### Calculated longitudinal speed of sound, bulk modulus, transverse speed of sound and mean nearest-neighbour distance of crystals of three elements

Calculations with PET-MAD-S 1.6 in UPET give the longitudinal speed of sound, bulk modulus, transverse speed of sound and mean nearest-neighbour distance for the 10 crystals of three elements in the table below.

```
crystal    structure  longitudinal speed of sound (km/s)  bulk modulus (GPa)  transverse speed of sound (km/s)  mean nearest-neighbour distance (Å)
HfMoSi          P3m1                                4.80                 145                             2.411                                 2.53
Si4GeSn         C222                                6.01                  75                             3.456                                 2.42
Li3AuBr4      I4/mmm                                3.19                  33                             1.643                                 2.71
Y3SeS2          Immm                                5.14                  86                             2.698                                 2.77
Hf2TaC3       I4/mmm                                5.83                 233                             3.518                                 2.26
Ag2SiSn       Pmn2_1                                3.39                  70                             1.293                                 2.69
Hg2SeS         P-4m2                                2.98                  50                             1.319                                 2.61
HfNb3N4        P-6m2                                7.08                 248                             4.310                                 2.21
Mo2AsP         P-6m2                                6.66                 182                             4.058                                 2.48
Zr3Ta5Si8         Pm                                5.90                 177                             3.413                                 2.51
```

Crystals with a larger mean nearest-neighbour distance mostly have a lower transverse speed of sound. Y3SeS2 and Hg2SeS go against the tendency. Although the mean nearest-neighbour distance of Y3SeS2 is larger (2.77 Å versus 2.61 Å), its transverse speed of sound is higher than that of Hg2SeS (2.698 km/s versus 1.319 km/s). Of all the crystals in the table, Y3SeS2 has the largest mean nearest-neighbour distance, 2.77 Å, and HfNb3N4 the smallest, 2.21 Å.